Each of the 10 point defects in crystals that contain titanium in the table was calculated with SevenNet-l3i5 in SevenNet 0.13.0, and the table gives the resulting change in volume per atom and distance to the site's neighbours.

| crystal | crystal structure | defect | change in volume (%) | mean distance to neighbours (Å) |
|---|---|---|---|---|
| BaSrTi2O6 | Amm2 | F-doped, cell of 30 atoms | −0.3 | 2.24 |
| TiTa3C4 | Pm-3m | P-doped, cell of 32 atoms | 3.4 | 2.40 |
| Zr3Ti2Pb5O15 | Cm | Ga-doped, cell of 25 atoms | −0.9 | 2.00 |
| Ti5CN4 | R-3m | 6.67% Zr | 1.8 | 2.20 |
| Ba2ZrTiO6 | Fm-3m | 8.33% N | 1.0 | 2.06 |
| Ti2NbN3 | I4/mmm | Sn-doped, cell of 30 atoms | 1.6 | 2.18 |
| TiSi | Pnma | Sn-doped, cell of 32 atoms | 2.3 | 2.70 |
| TiNb4AlC2 | P-6m2 | Cd-doped, cell of 32 atoms | 0.8 | 3.03 |
| Ti5Ge3 | P6_3/mcm | Mn-doped, cell of 32 atoms | −0.6 | 3.03 |
| TiO2 | P4_2/mnm | H-doped, cell of 24 atoms | 1.0 | 2.11 |

Within this set, there is no evident tendency linking change in volume per atom with distance to the site's neighbours. Averaged over the 4 crystals that contain oxygen, the distance to the site's neighbours is 2.10 Å, while the remaining crystals average 2.59 Å.